For 18 crystals of two elements, densities of states near the Fermi level were calculated with rev-vdW-DF2 using CP2K. The results are tabulated below. Structural relaxation preceded these calculations and was done with PBEsol. Mean atomic masses follow from the chemical formulas and are not results of the calculations.

\begin{tabular}{lrrr}
\hline
crystal & structure & mean atomic mass (u) & DOS within 0.2 eV of the Fermi level (states/eV per atom) \\
\hline
CuAu3 & P4/mmm & 164 & 0.27 \\
W2Mo & Fmmm & 155 & 0.50 \\
CuIr2 & I4/mcm & 149 & 1.37 \\
W2N & I4\_1/amd & 127 & 0.56 \\
Ta2C & CdI2 type & 125 & 0.23 \\
AlTl & Cmmm & 116 & 0.44 \\
PtSi & Pnma & 112 & 0.22 \\
TiNb & R-3m & 70 & 1.60 \\
TiGa3 & I4/mmm & 64 & 0.36 \\
MoB & I4\_1/amd & 53 & 0.33 \\
Ge5C3 & Cm & 50 & 0.12 \\
Al3Ag & Cu3Au type & 47 & 0.33 \\
VP & NiAs type & 41 & 0.61 \\
CuO & P4\_2/mmc & 40 & 0.55 \\
Al2Cu & I4/mcm & 39 & 0.34 \\
Ti2N & I4\_1/amd & 37 & 0.43 \\
Al3Cu & Cu3Au type & 36 & 0.34 \\
TiAl3 & I4/mmm & 32 & 0.44 \\
\hline
\end{tabular}

The density of states near the Fermi level varies without clear regard to the mean atomic mass. TiNb has the highest density of states near the Fermi level in the table, 1.60 states/eV per atom. The lowest density of states near the Fermi level, 0.12 states/eV per atom, belongs to Ge5C3.